Minimum direct gap and mean nearest-neighbour distance for a set of sheets that contain zirconium

The following table contains calculated values of the minimum direct gap and mean nearest-neighbour distance for 11 sheets that contain zirconium. The calculations were carried out in VASP 6.6.1 with PBE+D3(BJ).

| crystal | form | minimum direct gap (eV) | mean nearest-neighbour distance (Å) |
|---|---|---|---|
| ZrNCl | single layer | 2.1 | 2.34 |
| ZrHfI2N2 | single layer | 2.0 | 2.45 |
| ZrHf2TiBr4N4 | single layer | 1.4 | 2.27 |
| ZrHf4S10 | single layer | 1.2 | 2.54 |
| ZrSeS | parallel, S over Zr | 1.1 | 2.60 |
| ZrAsBr | turned 180°, As over As | 1.0 | 2.69 |
| ZrSnS4 | single layer | 0.9 | 2.56 |
| ZrHfSeS5 | 2 layers | 0.9 | 2.38 |
| ZrSn2Se6 | single layer | 0.8 | 2.71 |
| ZrHfSe4 | single layer | 0.4 | 2.67 |
| ZrPtSn2Se8 | single layer | 0.3 | 2.61 |

The smallest minimum direct gap is obtained for ZrPtSn2Se8, with 0.3 eV, and the largest for ZrNCl, with 2.1 eV. As a rule, the crystals with the larger mean nearest-neighbour distance are those with the smaller minimum direct gap. ZrSeS and ZrHfSeS5 run against this tendency. Although ZrSeS has the larger mean nearest-neighbour distance (2.60 Å, compared with 2.38 Å for ZrHfSeS5), its minimum direct gap of 1.1 eV is larger than the 0.9 eV of ZrHfSeS5. Similarly, the tendency is not reproduced in the comparison of ZrAsBr with ZrPtSn2Se8. Of the two, ZrAsBr has the larger mean nearest-neighbour distance (2.69 Å, compared with 2.61 Å for ZrPtSn2Se8), while its minimum direct gap (1.0 eV) is larger than that of ZrPtSn2Se8 (0.3 eV). ZrSeS and ZrPtSn2Se8 have nearly the same mean nearest-neighbour distance (2.60 Å and 2.61 Å), but clearly different values of the minimum direct gap (1.1 eV and 0.3 eV).